Each of the 11 crystals that contain arsenic in this table comes with its formation energy and minimum optical phonon frequency, as calculated with PBEsol in the unnamed plane-wave code.

| crystal | structure | formation energy (eV/atom) | min. optical phonon at Γ (cm⁻¹) |
|---|---|---|---|
| SrZnCdAs2 | P3m1 | -0.61 | 57.37 |
| SrAgAs | P4_2/mmc | -0.52 | -73.11 |
| Zn3Sn2As2O2 | I4/mmm | -0.51 | -143.43 |
| Al5As4P | Imm2 | -0.46 | 74.51 |
| AlGa3As2P2 | R3m | -0.38 | 53.56 |
| NiAsP | Pca2_1 | -0.38 | 125.92 |
| Rb4CdAsP | R3m | -0.35 | 34.56 |
| GaIn3SbAs3 | Amm2 | -0.13 | 27.32 |
| In3SbAsP | P3m1 | -0.12 | 32.81 |
| AlIn5Sb4As2 | Cm | -0.11 | 35.13 |
| AlGa3Bi3As | Pmm2 | -0.01 | 29.15 |

No crystal in the table exceeds the formation energy of AlGa3Bi3As, at -0.01 eV/atom, and none falls below that of SrZnCdAs2, at -0.61 eV/atom. Sorting the crystals by minimum optical phonon frequency does not bring any clear order to their formation energies. Among the 3 crystals that contain indium, the mean formation energy is -0.12 eV/atom. The remaining crystals average -0.40 eV/atom. Imaginary phonon frequencies are written as negative values in the table below. Any such value is a sign that the structure cannot stay stable in this form.